The distance to the site's neighbours, change in volume per atom and substitution energy of point defects in crystals that contain nitrogen

Calculations with SevenNet-0, carried out in SevenNet, give the distance to the site's neighbours, change in volume per atom and substitution energy of the 15 point defects in crystals that contain nitrogen listed below.

| crystal | crystal structure | defect | mean distance to neighbours (Å) | change in volume (%) | substitution energy (eV) |
|---|---|---|---|---|---|
| BN | wurtzite | O-doped, cell of 36 atoms | 1.6382 | −0.6 | −1.227 |
| Si3N4 | I-43d | O-doped, cell of 28 atoms | 1.8348 | 0.3 | −1.248 |
| Si3Ge3N8 | R3 | Ga-doped, cell of 28 atoms | 1.9455 | 2.4 | 2.507 |
| Ge5SnN8 | R-3m | O-doped, cell of 28 atoms | 2.1443 | 2.4 | −2.052 |
| TiN | rock salt | Hf-doped, cell of 32 atoms | 2.1665 | 1.5 | 0.030 |
| Sc3AlN4 | Pmmm | C-doped, +0.75% biaxial strain in the (100) plane, cell of 32 atoms | 2.2084 | 0.5 | 3.499 |
| Nb2Cr2CN | P4mm | Zr-doped, cell of 24 atoms | 2.2305 | 0.9 | −0.106 |
| TaNbVN3 | P3m1 | Hf-doped, cell of 24 atoms | 2.2357 | 0.6 | −1.022 |
| Sc4AlN5 | R-3m | O-doped, cell of 40 atoms | 2.2641 | −0.1 | −3.069 |
| Sc2AlInN4 | I4/mmm | O-doped, cell of 32 atoms | 2.3024 | 0.0 | −2.570 |
| Al4PN3 | Pm | Si-doped, cell of 32 atoms | 2.3956 | 3.3 | 4.582 |
| Hf2CN | P2/m | S-doped, cell of 24 atoms | 2.4583 | 3.5 | 1.478 |
| Sc2InN3 | I4/mmm | Si-doped, cell of 30 atoms | 2.5215 | 6.0 | 5.206 |
| Sr2NCl | R-3m | O-doped, +1% biaxial strain in the (0001) plane, cell of 28 atoms | 2.6617 | −0.3 | −3.767 |
| Ta4Co2N | Fd-3m | Mn-doped, cell of 28 atoms | 2.7330 | 0.0 | 0.064 |

On the whole, a higher substitution energy goes with a larger change in volume per atom in this table. Mn-doped Ta4Co2N and O-doped Ge5SnN8 run against this tendency: the substitution energy of Mn-doped Ta4Co2N is higher (0.064 eV against −2.052 eV), yet its change in volume per atom is smaller (0.0 % against 2.4 %). In the comparison of O-doped BN with O-doped Sc2AlInN4, the tendency is broken once more. Here O-doped BN has the higher substitution energy of the two, at −1.227 eV against −2.570 eV, whereas its change in volume per atom of −0.6 % is smaller than the 0.0 % of O-doped Sc2AlInN4. All defects considered here are neutral. Their energies refer to atoms exchanged with the pure elements.